Calculations with TPSS in VASP 6.6.1 supplied the effective electron masses shown here for 6 crystals of space group Amm2 that contain oxygen. Prior to these calculations, PBEsol was used to relax the structures. Values of mean atomic mass follow from the formula alone.

| crystal | mean atomic mass (u) | electron mass (mₑ) |
|---|---|---|
| Y3BiSe2O4 | 69.76 | 0.911 |
| Ba2TiPbO6 | 62.57 | 0.538 |
| Y3BiS2O4 | 60.38 | 1.030 |
| ZrHfSn2Pb4O12 | 76.40 | 0.337 |
| Zn3CdO4 | 46.57 | 0.111 |
| Y3BiSeSO4 | 65.07 | 0.951 |

Between effective electron mass and mean atomic mass, the table shows no evident link. At 1.030 mₑ, the effective electron mass of Y3BiS2O4 is the largest listed. Zn3CdO4 sits at the other end with 0.111 mₑ. Mean effective electron mass: 0.964 mₑ for the 3 crystals that contain yttrium, 0.329 mₑ for the others.